# Calculated lattice parameter a and lattice parameter b in crystals of space group C222 that contain phosphorus

Here 6 crystals of space group C222 that contain phosphorus are listed with lattice parameter a and lattice parameter b. These values were calculated in GPAW with r2SCAN. Mean atomic masses come from the chemical formula alone.

| crystal | a (Å) | mean atomic mass (u) | b (Å) |
|---|---|---|---|
| In3As2P | 6.0312 | 87.5 | 18.08 |
| In4Cu2AsPSe4 | 5.9065 | 84.0 | 17.48 |
| In6AsP5 | 5.9318 | 76.6 | 17.79 |
| Al4Cu2AsPSe4 | 5.5578 | 54.7 | 16.87 |
| Al6SbAs4P | 5.7332 | 51.2 | 17.16 |
| Al6AsP5 | 5.5149 | 32.6 | 16.54 |

Of the crystals in the table, In3As2P has the largest lattice parameter b, at 18.08 Å. The smallest lattice parameter b belongs to Al6AsP5, at 16.54 Å. The lattice parameter b and the lattice parameter a put the crystals in one and the same order. This holds without exception. Crystals that contain indium number 3. Their lattice parameter b averages 17.78 Å. The rest average 16.86 Å. Whether these crystals can all be made is not shown by such calculations. Some are purely hypothetical.